### Calculated formation energy, density and minimum optical phonon frequency for crystals that contain cadmium

Listed below are 15 crystals that contain cadmium. Their formation energy, density and minimum optical phonon frequency were calculated in UPET with PET-OMAD-S.

| crystal | structure | formation energy (eV/atom) | density (g/cm³) | min. optical phonon at Γ (cm⁻¹) |
|---|---|---|---|---|
| Cd2AsH | P4/mmm | 0.17 | 7.014 | 20.2 |
| CdSnN2 | R3m | 0.28 | 6.852 | 67.3 |
| Cd4TeSeS2 | Cmmm | −0.40 | 6.708 | −26.3 |
| Cd2HgSe3 | I-4m2 | −0.44 | 6.464 | 27.3 |
| CdPbSbP | R3m | 0.23 | 6.239 | 23.8 |
| CdSnSbCl | Pmmn | −0.30 | 6.205 | −41.4 |
| CdAg2GeTe4 | I-42m | −0.10 | 6.025 | 34.0 |
| CdPbSe2 | P-4m2 | −0.39 | 5.976 | 33.6 |
| CdTe | wurtzite | −0.38 | 5.815 | 27.6 |
| CdSn5S6 | C2/m | −0.47 | 5.401 | 49.8 |
| Cd4SnSeS4 | I-4m2 | −0.50 | 4.779 | −43.4 |
| Zn4CdS5 | I-4m2 | −0.78 | 4.384 | 51.7 |
| Zn4CdS5 | R3m | −0.77 | 4.379 | 37.6 |
| InCdSbS4 | I-4 | −0.33 | 4.292 | 30.3 |
| Na6CdI8 | Fm-3m | −1.24 | 4.029 | 36.0 |

The highest formation energy belongs to CdSnN2 at 0.28 eV/atom, the lowest formation energy to Na6CdI8 at −1.24 eV/atom. Formation energy and density tend to rise together in this table. An exception is CdAg2GeTe4: its formation energy is higher than that of Cd4TeSeS2 (−0.10 eV/atom against −0.40 eV/atom), yet its density is lower (6.025 g/cm³ against 6.708 g/cm³). InCdSbS4 and Cd2HgSe3 are a further exception: InCdSbS4 has the higher formation energy (−0.33 eV/atom against −0.44 eV/atom), yet its density is lower (4.292 g/cm³ against 6.464 g/cm³).

In this table, a negative phonon frequency stands for an imaginary one, which shows that the structure is unstable as given. The calculations leave open whether every crystal here can be made. Some are known only on paper.